**Bulk modulus, elastic constant C13 and transverse speed of sound across crystals of space group P4/mmm, as calculated**

For 14 crystals of space group P4/mmm, the bulk modulus, elastic constant C13 and transverse speed of sound were calculated with PBEsol in CP2K 2026.2, and the table gathers the results.

```
crystal	bulk modulus (GPa)	C13 (GPa)	transverse speed of sound (km/s)
ScAlSb2	66	32	2.13
CuPd2Sn	156	133	2.21
MnPt	186	170	2.35
GeSnTeSe	52	5	2.36
HfAl	115	84	2.66
HfZn2Ga	117	72	2.70
ScAlAs2	85	38	3.05
Ba2TaSnO6	121	56	3.26
TiCo2Ir	269	197	3.40
TiNbAl2	135	98	3.58
Ba2ZrSnO6	147	78	3.83
YInN2	164	99	3.88
ScAlP2	99	44	4.28
ScAlN2	223	131	6.53
```

In most rows, bulk modulus and elastic constant C13 move together: a higher bulk modulus usually comes with a higher elastic constant C13. One pair that goes against it is Ba2TaSnO6 and HfAl. Although Ba2TaSnO6 has the higher bulk modulus, 121 GPa compared with 115 GPa, its elastic constant C13 of 56 GPa is lower than the 84 GPa of HfAl. The highest bulk modulus in the table belongs to TiCo2Ir, at 269 GPa, and the lowest bulk modulus to GeSnTeSe, at 52 GPa.